### Films that contain tantalum: computed work function and density of states near the Fermi level

The table lists 12 films that contain tantalum. For each, it gives the work function and density of states near the Fermi level. The values were calculated with PBE in GPAW 26.7.0.

```
crystal            crystal structure                     film  work function (eV)  DOS within 0.2 eV of the Fermi level (states/eV per atom)
TaMoO4(001)                   P2_1/c                    7.4 Å                 5.0                                                       0.33
ZrHf2TaSi4(100)                    –  11 Å, Ta at the surface                 4.1                                                       0.44
TaW2Si6(001)                    Fmmm                   13.8 Å                 4.4                                                       0.48
Ta6Ga7In2(100)                     –  10 Å, In at the surface                 4.1                                                       0.57
Ta3Mo3P2N4(10-10)                  –    8 Å, P at the surface                 5.0                                                       0.59
TiTaAlC(11-20)                   R3m                    7.7 Å                 3.6                                                       0.61
TaSi2(0001)                        –  11 Å, Ta at the surface                 4.2                                                       0.74
Ta5Al4Ni6(110)                     –  11 Å, Al at the surface                 4.1                                                       0.76
TaNb3C2(10-10)                     –  11 Å, Ta at the surface                 3.6                                                       0.77
TaMo2As3(001)                      –  10 Å, Ta at the surface                 3.5                                                       0.79
TaW(010)                           –   9 Å, Ta at the surface                 4.8                                                       0.81
Ti4Ta5Ni6(110)                     –  11 Å, Ti at the surface                 4.4                                                       1.24
```

In these crystals, the work function did not follow the density of states near the Fermi level in any clear way. The highest density of states near the Fermi level belonged to Ti4Ta5Ni6(110). It came to 1.24 states/eV per atom. The lowest belonged to TaMoO4(001), at 0.33 states/eV per atom.